Results for crystals of space group I4/m: formation energy and maximum zone-centre phonon frequency without LO shift

SevenNet 0.13.0 was used with SevenNet-0 to calculate the formation energy and maximum zone-centre phonon frequency without LO shift of 17 crystals of space group I4/m. The table gives the results.

```
crystal    formation energy (eV/atom)  max. phonon at Γ, no LO shift (cm⁻¹)
FeNi2Pt12                       −0.03                                161.71
Ni2CuPt12                       −0.04                                165.08
Cd4HgO5                         −0.87                                341.70
RuGePb2O6                       −1.15                                683.44
RuSnPb2O6                       −1.17                                687.70
Zr4HfSe10                       −1.18                                188.24
ZrSnPb2O6                       −1.96                                728.81
Sr2TiPbO6                       −2.43                                698.17
Ca2TiRuO6                       −2.48                                739.28
Sr2ZrPbO6                       −2.49                                706.07
Sr2HfPbO6                       −2.57                                712.14
Ca2TiSnO6                       −2.69                                782.02
Ca2ZrSnO6                       −2.74                                773.98
Sr2ZrNbO6                       −3.00                                681.94
Sr2ZrTaO6                       −3.07                                665.04
Sr2HfTiO6                       −3.30                                792.99
Ca2ZrHfO6                       −3.30                                807.18
```

In most pairs of crystals, the one with the higher maximum zone-centre phonon frequency without LO shift has the lower formation energy. ZrSnPb2O6 and Sr2ZrTaO6 break the tendency. With 728.81 cm⁻¹, the maximum zone-centre phonon frequency without LO shift of ZrSnPb2O6 is higher than the 665.04 cm⁻¹ of Sr2ZrTaO6. Its formation energy, −1.96 eV/atom, is higher than the −3.07 eV/atom of Sr2ZrTaO6. The tendency fails for Ca2TiRuO6 and Sr2ZrNbO6 too. With 739.28 cm⁻¹ against 681.94 cm⁻¹, Ca2TiRuO6 has the higher maximum zone-centre phonon frequency without LO shift. Its formation energy, −2.48 eV/atom, is higher than the −3.00 eV/atom found for Sr2ZrNbO6.